Computed ionisation energy, electron affinity and band gap for a set of films with (001) faces

This section turns to 14 films with (001) faces, whose ionisation energy, electron affinity and band gap were computed with WC as implemented in SIESTA and are listed in the table that follows.

```
crystal        crystal structure                     film  ionisation energy (eV)  electron affinity (eV)  band gap (eV)
BaO(001)               rock salt                   13.7 Å                   2.475                   0.474            2.0
Ba2SnO4(001)              I4/mmm                   13.4 Å                   3.437                   0.927            2.5
CdSb(001)                   Pbca                   17.1 Å                   4.394                   3.972            0.4
PbSe(001)                      –   9 Å, Pb at the surface                   4.538                   3.748            0.8
PbTe(001)              rock salt                   16.1 Å                   4.656                   3.809            0.8
Mg3Ge2O5(001)                  –  10 Å, Ge at the surface                   5.007                   3.026            2.0
MgO(001)                       –  10 Å, Mg at the surface                   5.111                   1.116            4.0
Si(001)                  diamond          8.2 Å, H-capped                   5.143                   3.735            1.4
CrO2(001)               P4_2/mnm                    5.8 Å                   6.096                   5.510            0.6
SnO2(001)                 rutile                    8.0 Å                   6.382                   6.102            0.3
LaNbO4(001)               I4_1/a                    8.6 Å                   6.697                   2.968            3.7
HfTiO4(001)                    –    7 Å, O at the surface                   7.071                   4.059            3.0
GeSnO4(001)                    –    8 Å, O at the surface                   7.246                   6.401            0.8
CO2(001)                P4_12_12                   12.7 Å                   8.831                   3.550            5.3
```

The largest band gap in the table is found for CO2(001), namely 5.3 eV, and the smallest for SnO2(001), namely 0.3 eV. On the whole, crystals with a larger band gap tend to have a smaller electron affinity, although the tendency is not without exceptions.

An exception can be seen in CO2(001) compared with BaO(001), since CO2(001) has a larger band gap (5.3 eV as opposed to 2.0 eV) but a larger electron affinity (3.550 eV as opposed to 0.474 eV). A further exception is found for HfTiO4(001) and Si(001). Of the two, HfTiO4(001) has the larger band gap (3.0 eV against 1.4 eV), yet its electron affinity of 4.059 eV is larger than the 3.735 eV of Si(001).